## Net spin moments per atom of crystals that contain vanadium

Calculations with PBEsol in CP2K 2026.2 give the net spin moments per atom of the 11 crystals that contain vanadium shown in the table. Before these calculations, the structures were relaxed with PBE. The mean atomic mass follows directly from the composition and is not a result of the calculations.

```
crystal   structure  mean atomic mass (u)  net moment per atom (μB)
VWO5           I4mm                    45                      0.00
HfVO4        I4_1md                    49                      0.17
TiV2WO8        P2/m                    38                      0.28
HfTi2VO8       Pmmm                    38                      0.08
VO2        fluorite                    28                      0.33
ZrHfVN3       P-3m1                    60                      0.11
VO2        P4_2/mnm                    28                      0.33
VO2          P3_121                    28                      0.33
VO2            I4/m                    28                      0.33
VWN2         P4/mmm                    66                      0.22
VWO4             Pc                    50                      0.18
```

For the 3 crystals that contain hafnium, the mean net spin moment per atom is 0.12 μB, against 0.25 μB for the others. The net spin moment per atom broadly runs against the mean atomic mass: crystals whose mean atomic mass is higher mostly have a smaller net spin moment per atom. The tendency does not hold for VWN2 and VWO5: the mean atomic mass of VWN2 is higher (66 u against 45 u), while its net spin moment per atom is larger (0.22 μB against 0.00 μB).